Please find below the minimum direct gap and volume per atom of 13 crystals of three elements, which I calculated with LDA in GPAW 26.7.0.

| crystal | minimum direct gap (eV) | volume per atom (Å³) |
|---|---|---|
| MgHgTe2 (R3m) | 0.3 | 32.7 |
| ZnCd2I6 (P-3m1) | 1.8 | 32.3 |
| Al2TeSe (R3m) | 1.1 | 26.7 |
| BaCd2P2 (P-3m1) | 0.8 | 24.0 |
| Al3InP4 (Pm) | 1.6 | 21.1 |
| Zn3In2S6 (P3m1) | 0.2 | 20.3 |
| NaNbSe2 (P6_3/mmc) | 1.3 | 19.3 |
| CaBe2P2 (P-3m1) | 1.3 | 15.3 |
| ZrSi2O6 (C2) | 5.4 | 14.7 |
| LuGaO3 (P6_3/mmc) | 2.6 | 11.7 |
| HfTiO4 (Pc) | 3.0 | 10.4 |
| LiNbO2 (P6_3/mmc) | 1.7 | 9.1 |
| SiGeO4 (P-42_1m) | 3.1 | 8.5 |

Crystals with a larger volume per atom tend, on the whole, to have a smaller minimum direct gap. For ZnCd2I6 and Zn3In2S6 the tendency is reversed. The volume per atom is 32.3 Å³ for ZnCd2I6 and 20.3 Å³ for Zn3In2S6, while the minimum direct gap is 1.8 eV and 0.2 eV, so that the minimum direct gap of ZnCd2I6 is larger despite its larger volume per atom. Averaged over the 5 crystals that contain oxygen, the minimum direct gap is 3.2 eV. For the remaining crystals it is 1.1 eV.